### The minimum direct gaps of crystals that contain chlorine as calculated

The minimum direct gaps shown in the table for 7 crystals that contain chlorine are not measured but computed, using r2SCAN as implemented in VASP. The structures used here were not relaxed with the same method but had been relaxed beforehand with PBEsol. The mean atomic mass given in the table is not a result of the calculations but follows directly from the chemical formula.

```
crystal,mean atomic mass (u),minimum direct gap (eV)
CsRbAl2BrCl5 (Imm2),52.95,2.347
CdBiClO2 (Cmcm),77.77,1.993
Cs2Pb2Br3Cl3 (P-4m2),102.63,2.090
K2TeCl6 (Fm-3m),46.50,2.938
Rb4PCl (P-6m2),68.05,0.794
FePCl (Pmn2_1),40.76,0.989
BaClF (P4/nmm),63.93,5.910
```

The two ends of the table in minimum direct gap are BaClF, with 5.910 eV, and Rb4PCl, with 0.794 eV, the former having the largest minimum direct gap and the latter the smallest minimum direct gap. In this table, the mean atomic mass and the minimum direct gap show no clear relation to each other.